**Calculated elastic constant C11, volume per atom and Young's modulus of crystals of space group R-3c**

Listed below are 10 crystals of space group R-3c together with their elastic constant C11, volume per atom and Young's modulus, as calculated with PBEsol in VASP. The mean atomic mass column needs no calculation, since it is fixed by the formula of each crystal.

| crystal | C11 (GPa) | volume per atom (Å³) | Young's modulus (GPa) | mean atomic mass (u) |
|---|---|---|---|---|
| Ga2Se3 | 115.8 | 21.268 | 52.7 | 75.3 |
| CdSe3C | 83.9 | 22.873 | 39.4 | 72.3 |
| CdCS3 | 102.5 | 19.588 | 50.5 | 44.1 |
| Ga2O3 | 383.2 | 9.735 | 248.8 | 37.5 |
| ZnGeO3 | 238.6 | 11.005 | 99.7 | 37.2 |
| AgNO3 | 72.7 | 12.708 | 27.8 | 34.0 |
| Al5Co | 181.1 | 14.308 | 62.3 | 32.3 |
| NaS3N | 59.6 | 18.306 | 23.4 | 26.6 |
| AlF3 | 110.1 | 11.043 | 123.8 | 21.0 |
| NaNO3 | 62.5 | 12.412 | 35.8 | 17.0 |

There is a general tendency for the elastic constant C11 to be higher where the Young's modulus is higher. One exception is AlF3: its Young's modulus of 123.8 GPa is higher than that of Al5Co (62.3 GPa), but its elastic constant C11, 110.1 GPa, is lower than the 181.1 GPa of Al5Co. A useful split is between the 3 crystals that contain nitrogen and the others. The mean Young's modulus is 29.0 GPa for the former and 96.7 GPa for the latter.